The density and mean nearest-neighbour distance shown here for 7 crystals of two elements are calculated values. SevenNet was used, with SevenNet-l3i5 as the method. The mean atomic mass column is obtained from the formula alone, not from the calculations.

<table>
<tr><th>crystal</th><th>structure</th><th>density (g/cm³)</th><th>mean nearest-neighbour distance (Å)</th><th>mean atomic mass (u)</th></tr>
<tr><td>Ta2N</td><td>CdI2 type</td><td>15.308</td><td>2.182</td><td>125.3</td></tr>
<tr><td>TiSi</td><td>Cmmm</td><td>4.297</td><td>2.636</td><td>38.0</td></tr>
<tr><td>CaPd</td><td>CsCl type</td><td>5.522</td><td>3.059</td><td>73.2</td></tr>
<tr><td>Cu2Te</td><td>Imm2</td><td>6.524</td><td>2.517</td><td>84.9</td></tr>
<tr><td>CrSi2</td><td>I4/mmm</td><td>5.016</td><td>2.470</td><td>36.1</td></tr>
<tr><td>CuO</td><td>zinc blende</td><td>5.654</td><td>1.965</td><td>39.8</td></tr>
<tr><td>SiSn</td><td>Amm2</td><td>4.387</td><td>2.531</td><td>73.4</td></tr>
</table>

For Ta2N, a density of 15.308 g/cm³ is calculated, which is the highest in the table. The lowest density is that of TiSi, 4.297 g/cm³. When the crystals are compared by density, those with the higher values are mostly found to have a higher mean atomic mass too. CuO and SiSn go against this. Although the density of CuO (5.654 g/cm³) is higher than that of SiSn (4.387 g/cm³), a lower mean atomic mass is obtained for CuO: 39.8 u against 73.4 u. SiSn is less dense than CuO even though its atoms are heavier. This is because they take up more room, with a volume per atom of 27.78 Å³ against 11.68 Å³. Since density is the mean atomic mass divided by the volume per atom, the larger volume outweighs the heavier atoms. Averaged over the 3 crystals that contain silicon, the density is 4.567 g/cm³. For the remaining crystals, the average is 8.252 g/cm³.